The table lists the band gap and effective electron mass of 7 crystals that contain oxygen, all calculated with rev-vdW-DF2 in VASP.

```
crystal          band gap (eV)  electron mass (mₑ)
SeO2 (Aea2)               1.24                 1.2
Mg2CdSnO4 (Pm)            0.56                 0.6
ZnSnO2 (Cm)               1.69                 0.6
ScBiSeO2 (Cmcm)           0.92                 0.5
SiCO4 (Cmmm)              2.10                 0.4
CaSb2O6 (P-31m)           2.66                 0.4
GeO (Cmce)                1.81                 0.4
```

Where the band gap is larger, the effective electron mass tends to be smaller. The tendency fails for SeO2 against Mg2CdSnO4: the band gap of SeO2 is larger (1.24 eV versus 0.56 eV), and still its effective electron mass is larger (1.2 mₑ versus 0.6 mₑ). The band gap is largest for CaSb2O6 and smallest for Mg2CdSnO4: 2.66 eV against 0.56 eV.